The mean nearest-neighbour distance, formation energy and minimum direct gap shown here were calculated for 15 crystals that contain sulfur with Quantum ESPRESSO 7.5 at the LDA level.

| crystal | mean nearest-neighbour distance (Å) | formation energy (eV/atom) | minimum direct gap (eV) |
|---|---|---|---|
| NaAu3S2 (Fd-3m) | 2.4726 | -0.2281 | 0.167 |
| Cd5Te4S (R3m) | 2.6939 | -0.3784 | 0.165 |
| CdPbS2 (P-4m2) | 2.5839 | -0.4571 | 1.183 |
| In4Se3S (P3m1) | 2.5895 | -0.5025 | 0.254 |
| Cu2HgSiS4 (I-42m) | 2.2154 | -0.5210 | 0.519 |
| Ga4TeSeS2 (P3m1) | 2.4072 | -0.5253 | 0.324 |
| Cd4PbSeS4 (I-4m2) | 2.5373 | -0.5566 | 0.961 |
| Zn2GeS4 (I-42m) | 2.2401 | -0.6850 | 2.281 |
| Al4Se3S (P3m1) | 2.3989 | -0.7419 | 2.059 |
| Na3LiS4 (P-3m1) | 2.4628 | -0.9354 | 1.201 |
| WS2 (R3m) | 2.3887 | -1.0261 | 1.976 |
| YTaS4 (P2/c) | 2.4219 | -1.5215 | 1.108 |
| BaHfS3 (P3m1) | 2.6163 | -1.7437 | 1.603 |
| SrHfS3 (P3m1) | 2.5880 | -1.7774 | 1.573 |
| Na2SO4 (Fddd) | 1.7112 | -2.1407 | 5.333 |

Na2SO4 has the largest minimum direct gap in the table (5.333 eV), and Cd5Te4S has the smallest minimum direct gap (0.165 eV). Most crystals with a higher formation energy have a smaller minimum direct gap, with some exceptions. Zn2GeS4 and YTaS4 go against this. Zn2GeS4 has the higher formation energy (-0.6850 eV/atom against -1.5215 eV/atom), yet its minimum direct gap, 2.281 eV, is larger than that of YTaS4, 1.108 eV.